## Table of crystals of space group P3m1 that contain carbon with their density of states near the Fermi level and lattice parameter a

Calculations with r2SCAN, run in GPAW, provide the density of states near the Fermi level and lattice parameter a of the 11 crystals of space group P3m1 that contain carbon in the table below.

| crystal | DOS within 0.2 eV of the Fermi level (states/eV per atom) | a (Å) |
|---|---|---|
| RuMoCN | 0.51 | 2.8690 |
| TaVC | 0.32 | 3.0154 |
| NbWCN | 0.43 | 3.0537 |
| HfW2CN2 | 0.42 | 3.0720 |
| TiNbWC3 | 0.36 | 3.1015 |
| HfMoCN | 0.62 | 3.1191 |
| ZrNbWC3 | 0.35 | 3.1871 |
| NbGeSnC | 0.61 | 3.3770 |
| TiGeSnC | 0.66 | 3.4049 |
| Ge5C | 0.07 | 3.7810 |
| GeSnC | 0.36 | 3.9332 |

The lattice parameter a ranges from 2.8690 Å for RuMoCN to 3.9332 Å for GeSnC. In this table, the density of states near the Fermi level and the lattice parameter a show no clear relation. The 4 crystals that contain germanium have a mean lattice parameter a of 3.6240 Å, the others a mean of 3.0597 Å.